This entry records mean nearest-neighbour distance and band gap for 16 sheets that contain iodine. None of the values are measured: each comes from a PBE calculation in CP2K.

```
crystal      mean nearest-neighbour distance (Å)  band gap (eV)
PbIBr                                      3.154            2.7
PbI2                                       3.294            2.5
AlI3                                       2.796            2.5
GeIBr                                      2.913            2.3
SnIBr                                      3.108            2.2
GeI2                                       3.048            2.1
In8I5Cl3                                   3.087            1.8
ZnGeI4                                     2.932            1.7
Ge2IN                                      2.199            0.9
TaNbIn2P4I4                                2.633            0.3
LaYGeI2                                    3.097            0.2
LaScGeI2                                   3.014            0.2
RhAsI                                      2.584            0.0
RhIr3As4I4                                 2.583            0.0
RhIrAs2I2                                  2.582            0.0
IrAsI                                      2.589            0.0
```

Band gap and mean nearest-neighbour distance broadly go together here: a larger band gap usually comes with a larger mean nearest-neighbour distance. It does not hold for AlI3 against LaYGeI2: band gap 2.5 eV against 0.2 eV, but mean nearest-neighbour distance 2.796 Å against 3.097 Å, so the mean nearest-neighbour distance of AlI3 is smaller. Splitting the table, the 4 crystals that contain arsenic average 0.0 eV in band gap, and the rest average 1.6 eV.